Films that contain oxygen: minimum direct gap and ionisation energy

In this section I turn to 8 films that contain oxygen. Their minimum direct gap and ionisation energy, as listed below, come from calculations with HSE06 that I carried out in VASP 6.6.1. The geometries come from an earlier relaxation with PBEsol.

| crystal | crystal structure | film | minimum direct gap (eV) | ionisation energy (eV) |
|---|---|---|---|---|
| GaPO4(100) | I-4 | 9.9 Å | 5.1 | 9.76 |
| Mg2ZnCdO4(11-20) | P3m1 | 5.0 Å | 3.3 | 6.62 |
| CO2(001) | P4_12_12 | 5.6 Å | 7.6 | 10.48 |
| TiGeO4(001) | P2_1/c | 9.8 Å | 3.7 | 7.96 |
| ZnO(110) | rock salt | 9.1 Å | 1.6 | 6.14 |
| Ta2O5(001) | C2/c | 8.0 Å | 4.4 | 9.46 |
| Zr3Se2O4(001) | – | 8 Å, Se at the surface | 1.8 | 6.32 |
| YSc2Cu3O6(11-20) | – | 10 Å, Y at the surface | 2.9 | 3.91 |

No crystal in the table exceeds CO2(001) in ionisation energy (10.48 eV), and none falls below YSc2Cu3O6(11-20) (3.91 eV). On the whole, crystals with a higher ionisation energy also have a larger minimum direct gap, although the rule is not without exceptions. Consider ZnO(110) and YSc2Cu3O6(11-20). The ionisation energy is 6.14 eV for ZnO(110) and 3.91 eV for YSc2Cu3O6(11-20), so ZnO(110) has the higher ionisation energy. Its minimum direct gap, however, is smaller: 1.6 eV, as against 2.9 eV.